For 11 crystals of space group P-3m1 we calculated the volume per atom and density with SevenNet-l3i5, using SevenNet, and collected the results in the table below. Unlike the other columns, the mean atomic mass does not come from the calculations but from the formula of each crystal.

```
crystal,mean atomic mass (u),volume per atom (Å³),density (g/cm³)
Sb2O3,58.3,14.091,6.87
TaNb2N3,68.1,10.936,10.35
Ca9GeSn2O3,47.9,22.316,3.57
PtRu2,132.4,14.635,15.02
Co2NiSi6,38.3,12.927,4.93
HfTi2Pb3O9,69.3,13.256,8.68
Lu2SeO2,92.2,16.298,9.39
Ga3Ni2,65.3,14.102,7.69
Ce2SnO6,55.0,12.924,7.07
Mg2ZnAu3,117.5,17.441,11.19
Ba2ZrVS6,60.9,24.442,4.14
```

Knowing the volume per atom of a crystal in this table tells you little about its mean atomic mass. Of the crystals listed, Ba2ZrVS6 has the largest volume per atom (24.442 Å³) and TaNb2N3 the smallest (10.936 Å³).

Some of the crystals listed exist only on paper. Calculations like these do not show which of them can be made.